For this comparison I took 7 crystals of space group I4/mmm and calculated their maximum atomic spin moments with r2SCAN+rVV10, using VASP. The structures themselves come from an earlier relaxation with PBEsol. The mean atomic mass in the table follows from the formula alone, not from any calculation.

```
crystal    max. spin moment of an atom (μB)  mean atomic mass (u)
VBe12                                 0.653                 12.24
CrBe12                                2.479                 12.32
MnBe12                                2.639                 12.54
Ti3Co2Cu2                             1.235                 55.51
Fe4Ni                                 2.911                 56.41
La2CoO4                               2.085                 57.25
Nd2PdO4                               0.028                 65.56
```

The maximum atomic spin moments range from 0.028 μB for Nd2PdO4 up to 2.911 μB for Fe4Ni. Knowing the mean atomic mass of a crystal in this table does not help much in guessing its maximum atomic spin moment.